## Calculated minimum direct gap, volume per atom and effective electron mass for crystals of three elements

For 10 crystals of three elements, the minimum direct gap, volume per atom and effective electron mass were obtained from WC calculations carried out in GPAW 26.7.0, and the results are compiled below.

| crystal | structure | minimum direct gap (eV) | volume per atom (Å³) | electron mass (mₑ) |
|---|---|---|---|---|
| RbBiTe2 | R-3m | 1.23 | 37.7 | 0.1 |
| MgCd2Se3 | P3m1 | 0.92 | 27.4 | 0.1 |
| LiGaSe2 | I-42d | 2.05 | 23.3 | 0.2 |
| NbRhPb | half-Heusler | 1.01 | 20.1 | 0.2 |
| AlInS3 | R3c | 1.69 | 19.3 | 0.1 |
| CsAlO2 | Fd-3m | 4.34 | 16.9 | 0.3 |
| CaZrO3 | cubic perovskite | 3.58 | 13.7 | 0.5 |
| Cd2HgF6 | P-3m1 | 1.95 | 13.4 | 0.4 |
| GaAgO2 | P6_3/mmc | 1.80 | 12.1 | 0.3 |
| MgCd2F6 | P-3m1 | 3.83 | 12.0 | 0.5 |

A broad inverse correlation between effective electron mass and volume per atom is observed, with a larger effective electron mass mostly going together with a smaller volume per atom. One counterexample is found in LiGaSe2, whose effective electron mass is larger than that of AlInS3 (0.2 mₑ against 0.1 mₑ) while its volume per atom is larger (23.3 Å³ against 19.3 Å³).

A further exception was found for CaZrO3 and GaAgO2. The larger effective electron mass was obtained for CaZrO3 (0.5 mₑ against 0.3 mₑ), yet its volume per atom (13.7 Å³) is larger than that of GaAgO2 (12.1 Å³). The largest volume per atom is found for RbBiTe2 (37.7 Å³), the smallest for MgCd2F6 (12.0 Å³).